**Computed mean nearest-neighbour distance and density for a set of crystals of four elements**

This table gives calculated mean nearest-neighbour distance and density for 20 crystals of four elements. The method is PET-OMAD-S, and the program is UPET 0.3.1. Unlike the other columns, the mean atomic mass comes from the chemical formula, not from the calculations.

```
crystal      structure  mean nearest-neighbour distance (Å)  mean atomic mass (u)  density (g/cm³)
Ga2InSbAs2       I-4m2                                2.540                    88             5.50
KLi3H8N4           I-4                                1.336                     8             1.24
Mg3ZnHg2Te6       P3m1                                2.758                   109             5.49
Y2Sc4AlN7         Imm2                                2.218                    34             4.87
Ta2W2Si5Ge3         Pm                                2.650                    91            10.43
TaW3CN3             Cm                                1.981                    98            13.41
YSc4InN6            Cm                                2.235                    39             5.44
Nb2SbPS2            Cm                                2.484                    67             5.98
SrCa2P2O8         R-3m                                1.740                    28             3.91
Ga3B2SbAs4         R3m                                2.262                    65             5.47
KLaTi2O6          Amm2                                2.046                    37             5.12
Al6GaBN8            Pm                                1.809                    22             3.68
CsCuICl         P4/mmm                                2.929                    90             3.95
Rb2InAgCl6       Fm-3m                                2.758                    61             3.68
K2GeSnCl6           Pm                                2.587                    48             2.72
HfMoO4F2          Pmmm                                1.914                    47             5.05
SrAgSF          P4/nmm                                2.553                    62             5.64
ZnCu2GeS4        I-42m                                2.266                    49             4.49
Zr5HfTi4Si6       Amm2                                2.680                    62             6.06
Ti3Ir3Si2Ge        P-6                                2.488                    94            10.84
```

In general, the mean nearest-neighbour distance is larger where the mean atomic mass is higher, though not in every case. The tendency does not hold for TaW3CN3 and K2GeSnCl6. The mean atomic mass of TaW3CN3 is higher (98 u against 48 u), but its mean nearest-neighbour distance is smaller (1.981 Å against 2.587 Å). The largest mean nearest-neighbour distance belongs to CsCuICl (2.929 Å), the smallest mean nearest-neighbour distance to KLi3H8N4 (1.336 Å).